# Point defects in crystals that contain germanium: calculated distance to the site's neighbours and change in volume per atom

Using the unnamed code at the r2SCAN+rVV10 level, we calculated the distance to the site's neighbours and change in volume per atom of 11 point defects in crystals that contain germanium. The results are tabulated below.

| crystal | crystal structure | defect | mean distance to neighbours (Å) | change in volume (%) |
|---|---|---|---|---|
| Ge2Sb2Te5 | P-3m1 | Au-doped, cell of 36 atoms | 2.66 | -0.334 |
| GeBi2Te4 | R3m | 6.25% As | 3.07 | -2.644 |
| Ti4Co7Ge6 | Im-3m | Sn-doped, cell of 34 atoms | 2.50 | 1.610 |
| Sc2Ge2O7 | C2/m | P-doped, cell of 33 atoms | 2.14 | 3.653 |
| NiRuSiGe | P2_1 | 25% Au | 2.73 | 3.030 |
| SiGe | zinc blende | V-doped, cell of 54 atoms | 2.44 | 0.517 |
| ZnCu2GeTe4 | I-4 | Li-doped, cell of 40 atoms | 2.64 | -0.160 |
| SiGe7 | Pmn2_1 | Sb-doped, cell of 32 atoms | 2.63 | 2.467 |
| CaTiGeO5 | C2/c | Pb-doped, cell of 32 atoms | 2.03 | 3.369 |
| GeSn | wurtzite | 12.5% P | 2.64 | -0.372 |
| GeTe | R3m | 3.7% Fe | 2.92 | 0.091 |

Of the crystals listed, GeBi2Te4 with 6.25% As has the largest distance to the site's neighbours (3.07 Å) and Pb-doped CaTiGeO5 the smallest (2.03 Å). Sorting the table by distance to the site's neighbours shows the change in volume per atom generally decreasing, with some exceptions. Compare NiRuSiGe with 25% Au with V-doped SiGe: the former has the larger distance to the site's neighbours, at 2.73 Å against 2.44 Å, but its change in volume per atom of 3.030 % is larger than the 0.517 % of V-doped SiGe. For Li-doped ZnCu2GeTe4, the distance to the site's neighbours is 2.64 Å and the change in volume per atom -0.160 %. For Sb-doped SiGe7, the figures are 2.63 Å and 2.467 %, so a similar distance to the site's neighbours comes with a clearly different change in volume per atom.